### Table of electron affinity, band gap, surface energy and ionisation energy for films with (110) faces that contain tellurium

We calculate the electron affinity, band gap, surface energy and ionisation energy of 7 films with (110) faces that contain tellurium with HSE06 in VASP, and the table below gives the results.

| crystal | crystal structure | film | electron affinity (eV) | band gap (eV) | surface energy (J/m²) | ionisation energy (eV) |
|---|---|---|---|---|---|---|
| Pb3TeSe2(110) | P2/m | 3.8 Å | 3.7 | 0.8 | 0.41 | 4.540 |
| GeSn4Te5(110) | I4 | 13.9 Å | 3.5 | 1.2 | 0.19 | 4.644 |
| In2GeTe(110) | I-42d | 9.0 Å | 3.6 | 1.3 | 0.42 | 4.905 |
| HgZnTe2(110) | I-42d | 13.4 Å | 3.9 | 1.6 | 0.19 | 5.485 |
| ZnBeTe2(110) | I-42d | 10.3 Å | 3.2 | 2.6 | 0.35 | 5.748 |
| MgHgTe2(110) | I-42d | 13.7 Å | 3.8 | 2.0 | 0.23 | 5.826 |
| MgZnTe2(110) | I-42d | 20.0 Å | 3.2 | 2.8 | 0.31 | 6.011 |

The band gap tends to rise with the ionisation energy: where the ionisation energy is higher, the band gap is mostly larger too. MgHgTe2(110) and ZnBeTe2(110) go against this tendency. The ionisation energy of MgHgTe2(110) is higher (5.826 eV against 5.748 eV), yet its band gap is smaller (2.0 eV against 2.6 eV).